## Worked example with crystals of space group Fm-3m and their density and formation energy

We calculated the density and formation energy for 9 crystals of space group Fm-3m and collected the results in the table below. The method was PBE, and the program was ABINIT. Calculations like these did not tell us whether all of these crystals can actually be made. Some of them exist only on paper.

| crystal | density (g/cm³) | formation energy (eV/atom) |
|---|---|---|
| SrV2O6 | 4.444 | −2.40 |
| BaCaZr2O6 | 5.156 | −3.17 |
| Ba2TiSnO6 | 6.502 | −2.62 |
| Ba2TiPbO6 | 7.121 | −2.34 |
| TiNb3 | 7.592 | 0.03 |
| ZrSnPb2O6 | 8.355 | −1.87 |
| TiSnPb2O6 | 8.508 | −1.78 |
| HfSnPb2O6 | 9.482 | −1.90 |
| Ta3V | 14.352 | 0.05 |

The density was highest for Ta3V at 14.352 g/cm³ and lowest for SrV2O6 at 4.444 g/cm³. When we sorted the crystals by formation energy, the density mostly rose along with it: where the formation energy was higher, the density was usually higher too. The trend breaks for TiNb3 and HfSnPb2O6. Although the formation energy of TiNb3 is higher (0.03 eV/atom, compared with −1.90 eV/atom for HfSnPb2O6), the density of TiNb3 is lower (7.592 g/cm³, compared with 9.482 g/cm³). We then looked at a series in which one element moved down its group while the rest stayed the same: TiSnPb2O6 8.508 g/cm³, ZrSnPb2O6 8.355 g/cm³, HfSnPb2O6 9.482 g/cm³. Here the density went up at some steps and down at others. Among the crystals, 3 contain barium. Their mean density was 6.260 g/cm³, while the others had a mean density of 8.789 g/cm³.